Table of substitution energy, change in volume per atom, maximum gap near the Fermi level and maximum atomic spin moment for point defects in crystals that contain selenium

For 10 point defects in crystals that contain selenium, the table gives the substitution energy, change in volume per atom, maximum gap near the Fermi level and maximum atomic spin moment as calculated with r2SCAN+rVV10 in the unnamed code.

```
crystal	crystal structure	defect	substitution energy (eV)	change in volume (%)	max. gap near the Fermi level (eV)	max. spin moment of an atom (μB)
MnGa2Se4	I-4	Al-doped, cell of 35 atoms	0.9	-0.582	1.5	4.3
GaCuSe2	I-42d	Fe-doped, cell of 32 atoms	1.0	-0.226	0.2	3.6
GeSe	Pnma	Co-doped, cell of 32 atoms	0.8	-0.203	0.7	2.4
MgSe	zinc blende	Pt-doped, cell of 54 atoms	4.7	-0.335	1.5	0.9
Bi2SeO2	I4/mmm	Li-doped, cell of 25 atoms	0.3	-0.363	1.2	0.4
GeSe2	I-42d	Bi-doped, cell of 48 atoms	1.2	0.512	0.7	0.3
InSe	P-6m2	B-doped, cell of 32 atoms	4.8	-1.343	0.5	0.3
Al4SeC2S	I-4	Sb-doped, cell of 64 atoms	3.9	0.974	0.9	0.2
CuBSe2	I-42d	I-doped, cell of 32 atoms	2.3	2.287	0.7	0.2
Ag3SeNO3	R3c	Sb-doped, cell of 32 atoms	-0.8	0.577	0.6	0.1
```

We see no clear link between the maximum atomic spin moment and the substitution energy here. Of all entries, B-doped InSe shows the highest substitution energy (4.8 eV), while Sb-doped Ag3SeNO3 shows the lowest substitution energy (-0.8 eV). All defects here carry no charge. We compute their energies for atoms exchanged with the pure elements.